# Crystals of space group R-3m that contain nitrogen: density, volume per atom and formation energy

For 6 crystals of space group R-3m that contain nitrogen, density, volume per atom and formation energy were computed. The method was PBEsol, and the program was VASP. The table shows the results. The mean atomic mass comes from the formula, not from the calculations.

\begin{tabular}{lrrrr}
\hline
crystal & density (g/cm³) & volume per atom (Å³) & mean atomic mass (u) & formation energy (eV/atom) \\
\hline
Hf3Nb2N5 & 11.968 & 10.979 & 79.1 & -1.6746 \\
Hf3Si3N8 & 8.093 & 10.725 & 52.3 & -1.2019 \\
CaSnN2 & 4.124 & 18.802 & 46.7 & 0.0211 \\
Y6ScAlN8 & 5.657 & 13.161 & 44.8 & -1.7546 \\
Y2Sc2AlN5 & 5.116 & 11.839 & 36.5 & -1.7496 \\
Sc4Al3N7 & 4.271 & 9.965 & 25.6 & -1.7193 \\
\hline
\end{tabular}

The density is highest for Hf3Nb2N5 (11.968 g/cm³) and lowest for CaSnN2 (4.124 g/cm³). Sorted by density, the crystals show a mostly rising mean atomic mass. A crystal with a higher density usually has a higher mean atomic mass. Y2Sc2AlN5 and CaSnN2 break the trend. The density is higher for Y2Sc2AlN5 (5.116 g/cm³) than for CaSnN2 (4.124 g/cm³). The mean atomic mass is lower for Y2Sc2AlN5 (36.5 u) than for CaSnN2 (46.7 u). CaSnN2 is less dense than Y2Sc2AlN5 although its atoms are heavier. They take up more room (18.802 Å³ per atom against 11.839 Å³). That is the whole reason, since density is mean atomic mass over volume per atom. Of the crystals in the table, 3 contain scandium. Mean density of this group: 5.015 g/cm³. Mean density of the others: 8.062 g/cm³.